A look at the density and mean nearest-neighbour distance of crystals of space group Cm

For this comparison I took 11 crystals of space group Cm and calculated their density and mean nearest-neighbour distance with PBEsol, using GPAW.

| crystal | density (g/cm³) | mean nearest-neighbour distance (Å) |
|---|---|---|
| CsSrBr3 | 3.69 | 3.119 |
| Mg5HgTe2Se3S | 4.17 | 2.583 |
| Al2B3As4P | 4.20 | 2.126 |
| Al2GaBSb2As2 | 4.78 | 2.331 |
| SiGe2Sn | 4.90 | 2.480 |
| Zn3HgTeS3 | 5.69 | 2.406 |
| TaSi2C3 | 6.24 | 1.798 |
| ScNbSi2Te8 | 6.26 | 2.676 |
| Zn3HgTe4 | 6.42 | 2.646 |
| MnHgTe2 | 6.70 | 2.697 |
| HfSiGeN4 | 7.40 | 1.879 |

Knowing the density of a crystal in this table does not help much in guessing its mean nearest-neighbour distance. The density barely separates TaSi2C3 (6.24 g/cm³) from ScNbSi2Te8 (6.26 g/cm³). The mean nearest-neighbour distance does, at 1.798 Å against 2.676 Å. The largest mean nearest-neighbour distance in the table belongs to CsSrBr3, at 3.119 Å, and the smallest to TaSi2C3, at 1.798 Å.